Calculations with MACE-MPA-0+D3(BJ) in MACE 0.3.16 gave the density and maximum zone-centre phonon frequency without LO shift of the 8 crystals of space group Imm2 that contain oxygen shown below.

```
crystal    density (g/cm³)  max. phonon at Γ, no LO shift (cm⁻¹)
HfAl2PbO6              8.3                                 753.2
LuGaO3                 8.7                                 736.5
Si2SnPbO8              6.6                                 814.4
LaYAl2O6               5.9                                 749.7
SnSiO4                 2.8                                1033.6
ZrAl2PbO6              6.9                                 738.7
TiAl2PbO6              6.5                                 791.8
Ag2Bi2SO3              8.2                                 389.4
```

A higher density generally goes with a lower maximum zone-centre phonon frequency without LO shift. An exception is HfAl2PbO6. With a higher density than ZrAl2PbO6 (8.3 g/cm³ and 6.9 g/cm³), it has the higher maximum zone-centre phonon frequency without LO shift (753.2 cm⁻¹ and 738.7 cm⁻¹). Another case concerns Si2SnPbO8 and LaYAl2O6. The density is higher for Si2SnPbO8 (6.6 g/cm³ versus 5.9 g/cm³), and yet the maximum zone-centre phonon frequency without LO shift of Si2SnPbO8 (814.4 cm⁻¹) is higher than that of LaYAl2O6 (749.7 cm⁻¹). With almost equal densities, 8.3 g/cm³ for HfAl2PbO6 and 8.2 g/cm³ for Ag2Bi2SO3, the two crystals still differ markedly in maximum zone-centre phonon frequency without LO shift: 753.2 cm⁻¹ against 389.4 cm⁻¹. Down the group, the maximum zone-centre phonon frequency without LO shift does not change in one direction: TiAl2PbO6 791.8 cm⁻¹, ZrAl2PbO6 738.7 cm⁻¹, HfAl2PbO6 753.2 cm⁻¹.